**Crystals that contain vanadium: maximum atomic spin moment and formation energy**

Calculated quantities: maximum atomic spin moment and formation energy. Set: 9 crystals that contain vanadium. Method: LDA. Program: Quantum ESPRESSO 7.5. Mean atomic mass is listed for reference. It is determined by the formula and not by the calculations.

```
crystal           max. spin moment of an atom (μB)  formation energy (eV/atom)  mean atomic mass (u)
VO2 (rutile)                                 0.000                      −2.736                 27.65
VIrRu2O8 (Pm)                                0.307                      −1.667                 47.77
BaCaVO4 (I4mm)                               0.549                      −3.064                 41.76
HfTiV2O8 (Imm2)                              0.746                      −3.140                 38.02
RbVMnO6 (Imma)                               0.819                      −2.011                 31.93
NbVO4 (Pmn2_1)                               1.101                      −2.851                 34.64
HfV2WO8 (Cmmm)                               1.136                      −2.893                 49.35
V4CdHgO8 (F-43m)                             1.388                      −2.022                 46.05
VOF (P2_1/c)                                 1.531                      −2.672                 28.65
```

No clear relation between mean atomic mass and maximum atomic spin moment is seen in this table. Of all entries, VOF has the largest maximum atomic spin moment, 1.531 μB, and VO2 the smallest, 0.000 μB.